### Computed band gap and lattice parameter a across crystals of space group R3m that contain phosphorus

Table of band gap and lattice parameter a, calculated with r2SCAN+rVV10 in the unnamed code, covering 9 crystals of space group R3m that contain phosphorus. Mean atomic mass comes straight from the formula, not from the calculations.

| crystal | mean atomic mass (u) | band gap (eV) | a (Å) |
|---|---|---|---|
| BP | 20.9 | 0.98 | 3.20 |
| Ga3B2P5 | 38.6 | 0.77 | 3.59 |
| SiPbP2 | 74.3 | 0.51 | 3.74 |
| AlGa3As2P2 | 56.0 | 1.55 | 3.93 |
| Al3GaAs2P2 | 45.3 | 1.70 | 3.93 |
| AlInP2 | 50.9 | 1.50 | 4.01 |
| Al4SbAsP2 | 45.8 | 0.54 | 4.02 |
| Ga5Sb3P2 | 77.6 | 0.00 | 4.13 |
| In5Sb3P2 | 100.1 | 0.00 | 4.43 |

Range of lattice parameter a: from 3.20 Å for BP up to 4.43 Å for In5Sb3P2. Where the lattice parameter a is larger, the mean atomic mass tends to be higher as well. Against the trend, Al4SbAsP2 has a mean atomic mass of 45.8 u, lower than the 74.3 u of SiPbP2, even though its lattice parameter a of 4.02 Å is larger than the 3.74 Å of SiPbP2. Taking only the 3 crystals that contain antimony gives a mean lattice parameter a of 4.19 Å. All other entries give 3.73 Å.